The table lists band gaps for 9 crystals that contain lithium, calculated with rSCAN in VASP. The crystal structures had been relaxed with PBE before these calculations. The mean atomic mass is not a calculated result. It follows from the formula.

```
crystal     structure  band gap (eV)  mean atomic mass (u)
Li2ZnAg4Pb       R-3m           0.00                 89.74
LiCuI2         P4/mmm           0.00                 81.07
LiCo6B4         P-6m2           0.00                 36.71
Li2ScTaCo4       R-3m           0.00                 59.44
Li2HgSi2O6        R-3           2.04                 33.33
Li2NbSbO6         R-3           3.04                 32.45
NaLiBi2F12       R-3m           3.09                 42.24
LiMgVO4          Cmcm           3.64                 20.88
Li2MgSi2O6        R-3           4.14                 17.30
```

As a rule, the entries with higher mean atomic masses show smaller band gaps. NaLiBi2F12 and Li2HgSi2O6 go against this: NaLiBi2F12 has the higher mean atomic mass (42.24 u against 33.33 u), yet its band gap is larger, 3.09 eV against 2.04 eV.